# Table of effective hole mass, Young's modulus and elastic constant C11 for crystals that contain nitrogen

This data set holds 11 crystals that contain nitrogen with their effective hole mass, Young's modulus and elastic constant C11, all calculated with r2SCAN+D3(BJ) using the unnamed plane-wave code.

```json
[
  {"crystal": "Sr6GaN5 (P6_3/mcm)", "hole mass (mₑ)": 2.05, "Young's modulus (GPa)": 83.64, "C11 (GPa)": 127.4},
  {"crystal": "Ca6GaN5 (P6_3/mcm)", "hole mass (mₑ)": 2.35, "Young's modulus (GPa)": 94.05, "C11 (GPa)": 159.7},
  {"crystal": "YScGaN3 (P3m1)", "hole mass (mₑ)": 0.68, "Young's modulus (GPa)": 230.01, "C11 (GPa)": 360.3},
  {"crystal": "AlN (wurtzite)", "hole mass (mₑ)": 0.68, "Young's modulus (GPa)": 330.87, "C11 (GPa)": 413.0},
  {"crystal": "ScGaN2 (P3m1)", "hole mass (mₑ)": 2.56, "Young's modulus (GPa)": 166.01, "C11 (GPa)": 270.7},
  {"crystal": "ScInN2 (R-3m)", "hole mass (mₑ)": 0.42, "Young's modulus (GPa)": 304.73, "C11 (GPa)": 408.1},
  {"crystal": "YSc2GaN4 (I4/mmm)", "hole mass (mₑ)": 0.43, "Young's modulus (GPa)": 321.43, "C11 (GPa)": 341.3},
  {"crystal": "YScAlN3 (P3m1)", "hole mass (mₑ)": 0.43, "Young's modulus (GPa)": 316.97, "C11 (GPa)": 383.5},
  {"crystal": "CuH12C4Br2N20 (P4nc)", "hole mass (mₑ)": 1.14, "Young's modulus (GPa)": 13.73, "C11 (GPa)": 28.2},
  {"crystal": "Sc3In2N5 (I4/mmm)", "hole mass (mₑ)": 0.49, "Young's modulus (GPa)": 340.86, "C11 (GPa)": 410.7},
  {"crystal": "YSc2AlN4 (I4/mmm)", "hole mass (mₑ)": 0.39, "Young's modulus (GPa)": 359.17, "C11 (GPa)": 363.0}
]
```

ScGaN2 came out with the largest effective hole mass (2.56 mₑ), while YSc2AlN4 had the smallest (0.39 mₑ). Where the effective hole mass was larger, the Young's modulus was mostly lower. An example that did not follow was AlN against ScInN2. The effective hole mass was 0.68 mₑ for AlN and 0.42 mₑ for ScInN2, yet the Young's modulus of AlN (330.87 GPa) was higher than that of ScInN2 (304.73 GPa). The 5 crystals that contain gallium averaged 1.61 mₑ in effective hole mass, while all other crystals averaged 0.59 mₑ.